**Formation energy and mean nearest-neighbour distance computed for a set of crystals of space group P-4m2**

The values of formation energy and mean nearest-neighbour distance shown here for 17 crystals of space group P-4m2 were obtained from calculations with PET-OMat-S, run in UPET.

| crystal | formation energy (eV/atom) | mean nearest-neighbour distance (Å) |
|---|---|---|
| Y2AgAuSb4 | -0.645 | 3.026 |
| In3AgAs2Te2 | -0.259 | 2.731 |
| KCuMoN2 | 0.023 | 2.208 |
| CdSnN2 | 0.213 | 2.148 |
| PtSnS4 | -0.396 | 2.464 |
| Si11Sn | 0.052 | 2.393 |
| Al2GaTlSb4 | -0.060 | 2.734 |
| Fe2Ni3Pt3 | -0.189 | 2.601 |
| MnFeNi4Pd2 | -0.099 | 2.582 |
| ZnCdTe2 | -0.460 | 2.737 |
| Y2MnNiPb2 | -0.290 | 2.888 |
| SiSnC2 | 0.349 | 1.996 |
| La2FeRuSi2 | -0.663 | 2.614 |
| Co2CuAuAs2 | 0.153 | 2.413 |
| TlCuS2 | -0.227 | 2.397 |
| La2CuRuSb4 | -0.627 | 2.946 |
| GeSnPbC | 0.767 | 2.441 |

The mean nearest-neighbour distance ranges from 1.996 Å for SiSnC2 to 3.026 Å for Y2AgAuSb4. There is a general tendency for a larger mean nearest-neighbour distance to go with a lower formation energy. The comparison of Al2GaTlSb4 with PtSnS4 runs against the tendency: the mean nearest-neighbour distance of Al2GaTlSb4 is larger (2.734 Å against 2.464 Å), whereas its formation energy is higher (-0.060 eV/atom against -0.396 eV/atom). Likewise, Y2MnNiPb2 has the larger mean nearest-neighbour distance when set against La2FeRuSi2, at 2.888 Å versus 2.614 Å, while its formation energy, at -0.290 eV/atom, is higher than the -0.663 eV/atom of La2FeRuSi2. With mean nearest-neighbour distances of 2.464 Å and 2.441 Å, PtSnS4 and GeSnPbC are almost alike in this respect, but the formation energy is -0.396 eV/atom for PtSnS4 and 0.767 eV/atom for GeSnPbC.